### Crystals of four elements: shear modulus, volume per atom and formation energy

For 17 crystals of four elements, the table gives the shear modulus, volume per atom and formation energy as PET-OMat-S calculations in UPET yield them.

| crystal | structure | shear modulus (GPa) | volume per atom (Å³) | formation energy (eV/atom) |
|---|---|---|---|---|
| MgGaB2C2 | Pmm2 | 57.15 | 10.87 | 0.24 |
| Mg5Zn3Se7S | R3m | 19.31 | 25.19 | −1.06 |
| Cd5Te2Se2S | Cm | 14.97 | 31.49 | −0.55 |
| TiVMnNi | P4mm | 56.67 | 12.68 | −0.27 |
| SrZrZn4Sb4 | P2/m | 13.22 | 25.53 | −0.26 |
| CoPt2Mo3Si3 | P3m1 | 37.08 | 16.19 | −0.14 |
| TaMo2CN2 | Cm | 217.28 | 10.53 | −0.59 |
| KHfAsCl2 | P-6m2 | 8.11 | 30.60 | −1.44 |
| MnCrSbP | P3m1 | 38.62 | 16.44 | −0.13 |
| Cs4Cd3PbBr12 | Im-3m | 9.37 | 37.35 | −1.39 |
| SrZrPd2Bi2 | R3m | 27.92 | 26.31 | −0.65 |
| ZnIn2SeS3 | Cm | 20.23 | 25.65 | −0.63 |
| NiPtSiGe | P2_1/m | 57.01 | 14.65 | −0.47 |
| Cd4HgSe4S | R3m | 15.28 | 29.30 | −0.54 |
| CaZrMn4Si4 | C2/m | 69.77 | 15.15 | −0.53 |
| AlFe4Pd2Bi | R3m | 33.23 | 14.98 | 0.00 |
| FeCo3Ni3Ru | Pmm2 | 90.08 | 11.35 | 0.05 |

Cs4Cd3PbBr12 has the largest volume per atom in the table, 37.35 Å³, and TaMo2CN2 the smallest, 10.53 Å³. Crystals with a higher shear modulus tend to have a smaller volume per atom. CaZrMn4Si4 and TiVMnNi run against this trend: CaZrMn4Si4 has the higher shear modulus (69.77 GPa against 56.67 GPa), yet its volume per atom is larger, 15.15 Å³ against 12.68 Å³. We also find the reverse behaviour for MnCrSbP and AlFe4Pd2Bi: the shear modulus of MnCrSbP (38.62 GPa) is higher than that of AlFe4Pd2Bi (33.23 GPa), but the volume per atom of MnCrSbP (16.44 Å³) is larger than that of AlFe4Pd2Bi (14.98 Å³). The 3 crystals that contain cadmium have a mean volume per atom of 32.71 Å³, the others one of 18.29 Å³.